### Computed band gaps of crystals that contain indium

Below you find the band gaps for 6 crystals that contain indium. The numbers are calculated values. We used PBEsol in GPAW with local orbitals. The structures used here come from an earlier relaxation with LDA. Unlike the other columns, the mean atomic mass depends only on the formula.

```
crystal            mean atomic mass (u)  band gap (eV)
Al2GaInS6 (R3)                    43.09          1.752
Al2GaInSe6 (R3)                   71.23          0.309
InBi2N3 (P-3m1)                   95.80          0.000
Sc2InN3 (P-3m1)                   41.13          0.368
Al2GaInO6 (R3)                    33.45          3.209
InP (zinc blende)                 72.90          0.770
```

In most cases a larger band gap goes with a lower mean atomic mass. The tendency does not always hold. For Al2GaInS6 the band gap is 1.752 eV, for Sc2InN3 it is 0.368 eV. The mean atomic mass of Al2GaInS6 is 43.09 u, which is higher than the 41.13 u of Sc2InN3. The largest band gap belongs to Al2GaInO6 (3.209 eV). The smallest band gap belongs to InBi2N3 (0.000 eV).